For 13 crystals of four elements, the Young's modulus and bulk modulus given here were calculated with PET-MAD-S 1.6, using UPET 0.3.1. The mean atomic mass is included for comparison. It follows from the formula and was not calculated.

```
crystal      structure  Young's modulus (GPa)  bulk modulus (GPa)  mean atomic mass (u)
WMoSi3Ge          Amm2                  378.5               191.3                  72.8
Zr3HfIn4N8        I4mm                  301.9               196.4                  64.0
Al2WSnO8            Cm                  188.3               172.8                  40.4
HfTiCu2Ge2        Cmmm                  179.9               134.3                  83.1
MgGeCS            Pmm2                  120.2                90.5                  35.3
Y2GaIn3N6           Cm                  116.2               129.4                  56.3
Li4La4Si5Ge         Cm                   99.5                60.8                  56.9
Ga3In2BSb6        P3m1                   67.3                48.9                  98.3
Cd2Sn2Te3S        Pmmm                   65.9                48.6                 109.6
Sn8Te4Se3S        C2/m                   57.9                42.9                 108.1
Zn2Cd2Te3Se        R3m                   47.6                44.0                 102.2
K2BiSbTe4         C2/m                   34.9                25.2                 114.9
Cs3Bi2AsF18        P-3                   17.0                13.8                  51.4
```

In general, the bulk modulus tends to be higher where the Young's modulus is higher, though not in every case. For WMoSi3Ge (Young's modulus 378.5 GPa, bulk modulus 191.3 GPa) and Zr3HfIn4N8 (Young's modulus 301.9 GPa, bulk modulus 196.4 GPa), the tendency fails: the higher Young's modulus belongs to WMoSi3Ge, yet its bulk modulus is lower. The 4 crystals that contain tellurium have a mean Young's modulus of 51.6 GPa, and the others one of 163.2 GPa.